The gap between filled and empty levels and maximum atomic spin moment of 14 point defects in crystals that contain tantalum are tabulated below. I obtained them from calculations with PBE, carried out in CP2K 2026.2. I did not relax the structures in this step. They had been relaxed with PBEsol beforehand.

<table>
<tr><th>crystal</th><th>crystal structure</th><th>defect</th><th>gap between filled and empty levels (eV)</th><th>max. spin moment of an atom (μB)</th></tr>
<tr><td>K3Ta2NbO9</td><td>P4/mmm</td><td>O vacancy (site 2 of 4), cell of 29 atoms</td><td>0.00</td><td>0.0</td></tr>
<tr><td>LuScTa2O8</td><td>P2</td><td>W-doped, cell of 24 atoms</td><td>0.16</td><td>0.8</td></tr>
<tr><td>LaYTa2O8</td><td>P2</td><td>W-doped, cell of 24 atoms</td><td>0.20</td><td>0.9</td></tr>
<tr><td>Li2TaNbO6</td><td>R3</td><td>Sn-doped, cell of 40 atoms</td><td>0.00</td><td>0.1</td></tr>
<tr><td>Y2TaNbO8</td><td>P1</td><td>P-doped, cell of 24 atoms</td><td>0.39</td><td>0.5</td></tr>
<tr><td>Ta2O5</td><td>Pbam</td><td>Zr-doped, cell of 28 atoms</td><td>0.00</td><td>0.2</td></tr>
<tr><td>Sc2TaNbO8</td><td>P2</td><td>Hf-doped, cell of 24 atoms</td><td>0.00</td><td>0.4</td></tr>
<tr><td>RbTaO3</td><td>C2/m</td><td>8.33% N</td><td>0.74</td><td>0.8</td></tr>
<tr><td>MgTa2O6</td><td>P4_2/mnm</td><td>Ir-doped, cell of 36 atoms</td><td>0.12</td><td>1.1</td></tr>
<tr><td>LaScTa2O8</td><td>Cm</td><td>P-doped, cell of 24 atoms</td><td>0.58</td><td>0.7</td></tr>
<tr><td>LaLuTa2O8</td><td>C2</td><td>Ta interstitial, cell of 25 atoms</td><td>0.14</td><td>0.5</td></tr>
<tr><td>LiTaO3</td><td>R3c</td><td>Li vacancy, cell of 39 atoms</td><td>0.00</td><td>0.1</td></tr>
<tr><td>K2TaNbO6</td><td>P4/mmm</td><td>O interstitial, cell of 31 atoms</td><td>0.47</td><td>1.4</td></tr>
<tr><td>ScTaO4</td><td>Cmmm</td><td>P-doped, −3% biaxial strain in the (100) plane, cell of 24 atoms</td><td>0.41</td><td>0.5</td></tr>
</table>

Maximum atomic spin moment and gap between filled and empty levels broadly move together. Most crystals with a larger maximum atomic spin moment also have a larger gap between filled and empty levels. Not every crystal fits. Compared with P-doped ScTaO4, Ir-doped MgTa2O6 has a larger maximum atomic spin moment (1.1 μB versus 0.5 μB) but a smaller gap between filled and empty levels (0.12 eV versus 0.41 eV).